Crystals that contain caesium: maximum atomic spin moment and band gap

The table lists maximum atomic spin moment and band gap for 8 crystals that contain caesium. All values were calculated with LDA in CP2K 2026.2. Geometries were taken from PBEsol relaxations done before these calculations.

```
crystal       structure  max. spin moment of an atom (μB)  band gap (eV)
Cs2MnF4          I4/mmm                             4.801          2.439
Cs4MnAs2Cl12       R-3m                             4.628          1.683
Cs4NiAs2Cl12       R-3m                             1.314          0.688
Cs4Cr2S5             Cm                             3.166          0.353
Cs2MnAgF6         Fm-3m                             3.916          0.000
CsFe2As2         I4/mmm                             0.954          0.000
Cs4V2S5              Cm                             2.210          0.000
Cs4MoPbCl12        R-3m                             0.000          0.000
```

4.801 μB for Cs2MnF4 is the largest maximum atomic spin moment listed. The smallest is 0.000 μB, for Cs4MoPbCl12. Crystals with a larger maximum atomic spin moment mostly have a larger band gap as well. The tendency does not always hold. For Cs2MnAgF6, the maximum atomic spin moment is larger than for Cs4NiAs2Cl12 (3.916 μB against 1.314 μB), and still its band gap is smaller (0.000 eV against 0.688 eV). Averaged over the 3 crystals that contain manganese, the maximum atomic spin moment comes to 4.448 μB. Over the others it comes to 1.529 μB.